### Computed values of maximum atomic spin moment, change in volume per atom and distance to the site's neighbours for point defects in crystals that contain palladium

The table below lists the maximum atomic spin moment, change in volume per atom and distance to the site's neighbours of 11 point defects in crystals that contain palladium, as calculated with r2SCAN in the unnamed code.

```
crystal    crystal structure                      defect  max. spin moment of an atom (μB)  change in volume (%)  mean distance to neighbours (Å)
InPd               CsCl type  Fe-doped, cell of 32 atoms                               3.4                -1.224                             2.76
SrPdAs              P6_3/mmc  Co-doped, cell of 24 atoms                               2.0                -0.942                             2.32
MnPd               CsCl type  Cu-doped, cell of 32 atoms                               4.3                -0.845                             2.65
Pd                       fcc                    12.5% Re                               1.3                -0.828                             2.76
KPd2O3                  R-3m  Sr-doped, cell of 48 atoms                               0.2                -0.646                             2.57
FePd3             Cu3Au type                    12.5% Ni                               3.6                -0.348                             2.73
CoPdO2                  R-3m                    14.3% Fe                               3.4                -0.278                             1.93
Cd3Pd             Cu3Au type  Fe-doped, cell of 32 atoms                               2.9                -0.026                             2.97
FePd4                   R-3m                    14.3% Cr                               3.3                 0.436                             2.72
BaLa2PdO5             P4/mbm  Cl-doped, cell of 36 atoms                               0.6                 3.575                             2.33
LiMnPd2              Heusler  Bi-doped, cell of 32 atoms                               4.2                 3.592                             2.76
```

Among the crystals in the table, Cu-doped MnPd has the largest maximum atomic spin moment, at 4.3 μB, while Sr-doped KPd2O3 has the smallest, at 0.2 μB. The values of the distance to the site's neighbours and the maximum atomic spin moment vary independently of each other in this table, as far as can be seen.

Averaged over the 3 crystals that contain oxygen, the maximum atomic spin moment is 1.4 μB. For the remaining crystals the average is 3.1 μB. A similar distance to the site's neighbours does not imply a similar maximum atomic spin moment: Pd with 12.5% Re and FePd4 with 14.3% Cr have distances to the site's neighbours of 2.76 Å and 2.72 Å but maximum atomic spin moments of 1.3 μB and 3.3 μB.